Maximum atomic spin moment, formation energy and volume per atom of crystals of four elements

Below are calculated values of the maximum atomic spin moment, formation energy and volume per atom for 14 crystals of four elements. The method throughout was PBEsol, run in VASP. The column of mean atomic mass comes from the chemical formula, not from the calculations.

```
crystal      structure  max. spin moment of an atom (μB)  mean atomic mass (u)  formation energy (eV/atom)  volume per atom (Å³)
ZrTi2NbO8         C2/m                               0.2                    34                      -3.095                  11.3
KHf2TiO6          Amm2                               0.9                    54                      -2.973                  13.5
ZrHfV2O8          C222                               1.0                    42                      -2.929                  12.3
NbVIn2O6           R-3                               1.4                    47                      -1.931                  11.6
Zr6HfVN8          P2/m                               1.0                    56                      -1.848                  11.4
Hf3Ti2CrN6          Pm                               1.9                    64                      -1.699                  10.2
CrCuSn2O6           R3                               2.8                    45                      -1.474                  11.3
VAgSeO            Pmm2                               1.7                    63                      -0.777                  17.8
MgMnCd2S4           Pm                               4.2                    54                      -0.768                  23.2
Al4CoCu2Ir        P4mm                               0.5                    61                      -0.495                  12.6
AlCoNiPt          Pmmm                               1.2                    85                      -0.474                  12.2
TaNb2Co8Mo         R3m                               0.1                    78                      -0.169                  12.1
Fe3Co2Ni6Pd         Pm                               2.7                    62                      -0.014                  11.0
FeCo2Ni2Pd3         Pm                               2.9                    76                       0.029                  12.2
```

- The largest volume per atom in the table belongs to MgMnCd2S4 (23.2 Å³), and the smallest to Hf3Ti2CrN6 (10.2 Å³).
- In this table there is no clear relation between volume per atom and formation energy.
- Volume per atom hardly separates ZrHfV2O8 from FeCo2Ni2Pd3 (12.3 Å³ and 12.2 Å³), whereas formation energy does so clearly (-2.929 eV/atom and 0.029 eV/atom).